**Data for crystals of space group C2/m: calculated volume per atom and Young's modulus**

The following data cover 14 crystals of space group C2/m. For each, the table gives the volume per atom and Young's modulus, calculated with PET-OMat-S in UPET.

| crystal | volume per atom (Å³) | Young's modulus (GPa) |
|---|---|---|
| Ge4C | 18.529 | 134 |
| Li6ZnGa2 | 17.660 | 25 |
| HfTa2CrW2 | 17.307 | 187 |
| FeNi7 | 10.863 | 247 |
| NiCu3Ag2 | 13.625 | 106 |
| ScIn2Cu3O6 | 13.879 | 119 |
| Y2ScAl2N5 | 12.084 | 223 |
| Sr4MnPdO6 | 15.599 | 133 |
| Ni3Au2Sn2 | 17.361 | 64 |
| Cu5Au2 | 13.713 | 70 |
| Ti4CN3 | 9.762 | 424 |
| MgAl3B8 | 8.715 | 292 |
| Ni4ReMo | 12.163 | 283 |
| RbKDy2S4 | 26.971 | 67 |

Of the crystals listed, Ti4CN3 has the highest Young's modulus, at 424 GPa, and Li6ZnGa2 has the lowest Young's modulus, at 25 GPa. The volume per atom and the Young's modulus tend to run in opposite directions here. Where the volume per atom is larger, the Young's modulus is mostly lower. Compare Ge4C with Cu5Au2: the volume per atom of Ge4C is larger (18.529 Å³ against 13.713 Å³), while its Young's modulus is higher (134 GPa against 70 GPa). This runs against the tendency.